Crystals that contain calcium and their Fermi velocity and density of states near the Fermi level

We calculated the Fermi velocity and density of states near the Fermi level of 7 crystals that contain calcium with LDA, using GPAW 26.7.0, and collected the results in the table. The crystal structures were relaxed beforehand with another method, PBEsol. Unlike the other columns, the mean atomic mass comes from the chemical formula, not from the calculations.

| crystal | mean Fermi velocity (×10⁵ m/s) | mean atomic mass (u) | DOS within 0.2 eV of the Fermi level (states/eV per atom) |
|---|---|---|---|
| Ca2P (R-3m) | 2.9 | 37.0 | 0.632 |
| CaLiPb2 (F-43m) | 6.1 | 115.4 | 0.440 |
| CaSi2 (R-3m) | 4.1 | 32.1 | 0.249 |
| CaCd (R-3m) | 5.0 | 76.2 | 0.857 |
| CaLiGa2 (F-43m) | 5.7 | 46.6 | 0.486 |
| Ca2N (R-3m) | 4.5 | 31.4 | 0.305 |
| CaLiSn2 (F-43m) | 5.6 | 71.1 | 0.458 |

Compare the Fermi velocity and mean atomic mass columns: a higher Fermi velocity tends to go with a higher mean atomic mass. CaCd and CaLiGa2 break the rule: CaLiGa2 has a higher Fermi velocity (5.7 ×10⁵ m/s against 5.0 ×10⁵ m/s) and still a lower mean atomic mass (46.6 u against 76.2 u).